### Defect formation energy, gap between filled and empty levels and outward shift of the neighbours of point defects in crystals that contain cadmium

Each row of the table is one of 9 point defects in crystals that contain cadmium. The columns give the defect formation energy, gap between filled and empty levels and outward shift of the neighbours from PBE calculations. VASP was used for all of them.

```json
[
  {"crystal": "Cd2Sn3O8", "crystal structure": "C2/m", "defect": "Sn-on-Cd antisite, cell of 26 atoms", "defect formation energy (eV)": 0.258, "gap between filled and empty levels (eV)": 0.753, "mean outward shift of neighbours (Å)": 0.06},
  {"crystal": "Cd4HgS5", "crystal structure": "R3m", "defect": "S vacancy (site 2 of 5), cell of 29 atoms", "defect formation energy (eV)": 1.179, "gap between filled and empty levels (eV)": 1.350, "mean outward shift of neighbours (Å)": -0.07},
  {"crystal": "Cd6TeSe2S3", "crystal structure": "P3m1", "defect": "Se-on-S antisite (site 2 of 3), cell of 36 atoms", "defect formation energy (eV)": -0.021, "gap between filled and empty levels (eV)": 0.000, "mean outward shift of neighbours (Å)": 0.09},
  {"crystal": "Cd2HgS3", "crystal structure": "P3m1", "defect": "Hg-on-Cd antisite (site 2 of 2), −1% biaxial strain in the (0001) plane, cell of 24 atoms", "defect formation energy (eV)": 1.038, "gap between filled and empty levels (eV)": 0.259, "mean outward shift of neighbours (Å)": 0.02},
  {"crystal": "ZnCd3SeS3", "crystal structure": "P3m1", "defect": "S vacancy (site 2 of 3), cell of 31 atoms", "defect formation energy (eV)": 2.579, "gap between filled and empty levels (eV)": 1.464, "mean outward shift of neighbours (Å)": -0.24},
  {"crystal": "HgCdTe2", "crystal structure": "R3m", "defect": "Hg-on-Te antisite (next to 3 Cd and 1 Hg), cell of 28 atoms", "defect formation energy (eV)": 1.766, "gap between filled and empty levels (eV)": 0.174, "mean outward shift of neighbours (Å)": 0.05},
  {"crystal": "Zn2CdS3", "crystal structure": "P3m1", "defect": "S vacancy (next to 3 Cd and 1 Zn), cell of 23 atoms", "defect formation energy (eV)": 2.032, "gap between filled and empty levels (eV)": 1.559, "mean outward shift of neighbours (Å)": -0.24},
  {"crystal": "Cd3TeSeS", "crystal structure": "P3m1", "defect": "Te-on-S antisite (site 2 of 2), cell of 36 atoms", "defect formation energy (eV)": 0.296, "gap between filled and empty levels (eV)": 0.137, "mean outward shift of neighbours (Å)": 0.22},
  {"crystal": "Cd2TeSe", "crystal structure": "P-4m2", "defect": "Te vacancy, cell of 31 atoms", "defect formation energy (eV)": 2.247, "gap between filled and empty levels (eV)": 0.898, "mean outward shift of neighbours (Å)": -0.12}
]
```

Split the table into two groups. The 4 crystals that contain tellurium average 0.06 Å in outward shift of the neighbours. The rest average -0.09 Å. Crystals with a larger outward shift of the neighbours mostly have a smaller gap between filled and empty levels. This is a tendency, not a strict rule. An exception appears with the Sn-on-Cd antisite in Cd2Sn3O8 and the Hg-on-Cd antisite in Cd2HgS3. Of the two, the Sn-on-Cd antisite in Cd2Sn3O8 has the larger outward shift of the neighbours: 0.06 Å versus 0.02 Å. Its gap between filled and empty levels, however, is larger: 0.753 eV versus 0.259 eV.

We treat only neutral defects. The energies assume atoms come from or go to the pure elements.